PBE+U calculations in VASP supply the maximum atomic spin moment and band gap on the k-point mesh for the 12 crystals that contain cobalt of this table. A gap below 0.1 eV counts as zero. The mean atomic mass is not a calculated result but follows from the formula.

| crystal | structure | max. spin moment of an atom (μB) | mean atomic mass (u) | gap on the k-point mesh (eV) |
|---|---|---|---|---|
| NbCoCuO4 | P4_122 | 2.69 | 39.91 | 0.6 |
| Cs2Co2Sb2O7 | C2/m | 2.93 | 56.86 | 1.3 |
| Li2VCoF7 | Imma | 2.79 | 23.34 | 2.3 |
| Gd12AlGaCo4 | Immm | 7.04 | 123.30 | 0.0 |
| GaCoAgF6 | P321 | 2.81 | 38.95 | 1.6 |
| BaSrCoO3 | C2/c | 2.56 | 55.31 | 2.4 |
| KCoPbO4 | Pnma | 2.86 | 52.75 | 0.6 |
| Ta2Co3O8 | P-1 | 2.73 | 51.28 | 2.6 |
| Eu2YCo13C2 | P6/mmm | 6.69 | 65.72 | 0.0 |
| Na2CoMo2O8 | P-1 | 2.72 | 32.68 | 2.6 |
| CsHfCoO4 | Imm2 | 2.98 | 62.05 | 1.6 |
| VFeCo2O6 | P-1 | 4.26 | 32.06 | 1.0 |

The band gap on the k-point mesh mostly falls as the maximum atomic spin moment rises across the table. GaCoAgF6 runs against this: its maximum atomic spin moment is larger than that of NbCoCuO4 (2.81 μB against 2.69 μB), yet its band gap on the k-point mesh is larger (1.6 eV against 0.6 eV). For NbCoCuO4 and Ta2Co3O8, the maximum atomic spin moment is close, at 2.69 μB and 2.73 μB. The band gap on the k-point mesh, at 0.6 eV and 2.6 eV, is not.